Computed minimum direct gap and volume per atom for crystals of three elements

Below are calculated values for 16 crystals of three elements. The table gives the minimum direct gap and volume per atom, computed with PBE in GPAW.

```
crystal	structure	minimum direct gap (eV)	volume per atom (Å³)
Cs3Br2Cl	P-6m2	4.3	48.2
Rb5AgSe3	P-62m	1.0	42.6
Cs4PbCl6	R-3c	4.3	40.0
MgCdTe2	P-4m2	1.4	35.1
KAgBr2	P4/mmm	0.8	27.4
SnPSe3	P2_1/c	1.4	27.2
GeSnO4	F-43m	1.8	25.4
GeAs2S4	Pnma	0.9	23.1
MgSc2S4	spinel	1.6	21.8
TiSiO4	P2_1	3.7	19.2
ZnSnO2	I4mm	1.2	16.5
YAlN2	R3m	2.4	14.4
W3MoO12	Pmmm	0.4	14.0
CaTiO3	Pnma	2.4	11.4
MnCO3	R-3c	2.4	10.6
SiGe5N8	R-3m	2.1	10.0
```

Across these crystals, the minimum direct gap says little about the volume per atom. The mean volume per atom is 16.2 Å³ for the 6 crystals that contain oxygen, and 29.0 Å³ for the others.